Here we give the density, formation energy, effective electron mass and band gap of 16 crystals that contain caesium. The values come from PBEsol calculations in GPAW.

\begin{tabular}{lrrrrr}
\hline
crystal & structure & density (g/cm³) & formation energy (eV/atom) & electron mass (mₑ) & band gap (eV) \\
\hline
CsRbSnCl6 & F-43m & 3.4 & -1.59 & 0.513 & 2.524 \\
CsNaS & P4/nmm & 3.6 & -1.12 & 0.271 & 2.537 \\
Cs2SiCl2F4 & I4/mmm & 3.6 & -2.66 & 0.505 & 5.406 \\
Cs2ScCuCl6 & P-3m1 & 3.6 & -1.86 & 1.494 & 1.738 \\
CsSrBr3 & Cm & 3.7 & -2.14 & 0.358 & 4.195 \\
CsKGe2Br6 & Pm & 3.8 & -1.21 & 0.534 & 2.874 \\
CsCu2Cl3 & Cmcm & 4.0 & -1.01 & 0.398 & 1.911 \\
Cs4Si2As3P & Cm & 4.1 & -0.49 & 0.560 & 1.067 \\
CsRbBr2 & P4/mmm & 4.3 & -1.87 & 0.322 & 4.095 \\
Cs2SiTe4 & P-1 & 4.5 & -0.59 & 0.672 & 1.187 \\
CsRbTeI6 & F-43m & 4.8 & -1.03 & 0.235 & 1.103 \\
Cs2Cd2Br5Cl & I4/mmm & 4.8 & -1.41 & 0.158 & 0.786 \\
Cs4AuRhC4 & P-3m1 & 5.1 & 0.16 & 0.440 & 0.858 \\
CsSnAs & P6\_3mc & 5.2 & -0.39 & 0.339 & 0.373 \\
Cs3RbAg2Bi2F12 & P-4m2 & 5.6 & -2.25 & 0.694 & 2.457 \\
Cs2HgSnTe4 & I-42m & 6.0 & -0.58 & 0.300 & 0.587 \\
\hline
\end{tabular}

The density is highest for Cs2HgSnTe4 (6.0 g/cm³) and lowest for CsRbSnCl6 (3.4 g/cm³). Crystals with a higher density mostly have a smaller band gap. There are exceptions. Among the departures from this tendency is CsRbBr2. Its density of 4.3 g/cm³ exceeds the 3.6 g/cm³ of Cs2ScCuCl6, whereas its band gap (4.095 eV) is larger than the 1.738 eV found for Cs2ScCuCl6. The density averages 5.1 g/cm³ over the 3 crystals that contain tellurium. Over the other crystals it averages 4.2 g/cm³.